The 10 films with (11-20) faces that contain cobalt in the following table are characterised by their work function, density of states near the Fermi level and net spin moment per atom, each value being the result of a calculation with LDA in SIESTA 5.4.2. The geometries on which these values rest were obtained earlier by relaxation with PBEsol.

| crystal | crystal structure | film | work function (eV) | DOS within 0.2 eV of the Fermi level (states/eV per atom) | net moment per atom (μB) |
|---|---|---|---|---|---|
| FeCoNi(11-20) | P3m1 | 6.1 Å | 4.3 | 1.27 | 1.7 |
| CoNi(11-20) | R-3m | 4.9 Å | 4.5 | 1.43 | 1.2 |
| CoRh(11-20) | WC type | 7.9 Å | 4.5 | 1.80 | 1.2 |
| CoPt(11-20) | R-3m | 5.3 Å | 5.1 | 1.36 | 1.1 |
| Mn2Co2SiGe(11-20) | P-6m2 | 4.0 Å | 4.8 | 1.09 | 1.1 |
| CoAg(11-20) | WC type | 5.3 Å | 4.4 | 1.10 | 0.8 |
| CoRu(11-20) | R-3m | 5.2 Å | 4.5 | 1.68 | 0.6 |
| Al3Co3Cu3Ir(11-20) | – | 8 Å, Co at the surface | 4.6 | 0.82 | 0.4 |
| AlCo(11-20) | WC type | 8.1 Å | 4.2 | 0.88 | 0.3 |
| CoPtO2(11-20) | R-3m | 7.0 Å | 4.8 | 0.63 | 0.2 |

The net spin moments per atom range from 0.2 μB for CoPtO2(11-20) up to 1.7 μB for FeCoNi(11-20). The net spin moment per atom broadly follows the density of states near the Fermi level, so that crystals whose density of states near the Fermi level is higher tend to have a net spin moment per atom that is larger too. A departure from this tendency is seen for CoRu(11-20) and FeCoNi(11-20). Of the two, CoRu(11-20) has the higher density of states near the Fermi level, 1.68 states/eV per atom compared with 1.27 states/eV per atom, whereas its net spin moment per atom, 0.6 μB, is smaller than the 1.7 μB of FeCoNi(11-20).